This data set lists the distance to the site's neighbours and density of states near the Fermi level of 8 point defects in crystals that contain chromium, all calculated with LDA in the unnamed code.

```
crystal,crystal structure,defect,mean distance to neighbours (Å),DOS within 0.4 eV of the Fermi level (states/eV per atom)
Ta3CrSe8,–,"As-doped, sheet, cell of 36 atoms",2.577,0.4
TaCr3CN3,P3m1,"P-doped, cell of 32 atoms",2.270,0.5
NbCr2,cubic Laves,"Hf-doped, cell of 24 atoms",2.872,1.0
Cr5Te8,C2/m,"Fe-doped, cell of 26 atoms",2.586,0.6
Mn2CrGaN,Pmm2,25% Ti,1.989,1.0
Cr3Fe3Ir2,P-6m2,"Ni-doped, cell of 24 atoms",2.515,1.0
CrW2MoN4,P-3m1,"Ni-doped, cell of 32 atoms",2.110,0.5
Ti4VCrC4,C2/m,"S-doped, cell of 30 atoms",2.230,0.6
```

The largest distance to the site's neighbours in the table belongs to Hf-doped NbCr2, at 2.872 Å. The smallest belongs to Mn2CrGaN with 25% Ti, at 1.989 Å. Knowing the distance to the site's neighbours of a crystal in this set does not tell you much about its density of states near the Fermi level. Averaged over the 3 crystals that contain nitrogen, the distance to the site's neighbours is 2.123 Å. For the remaining crystals the mean is 2.556 Å.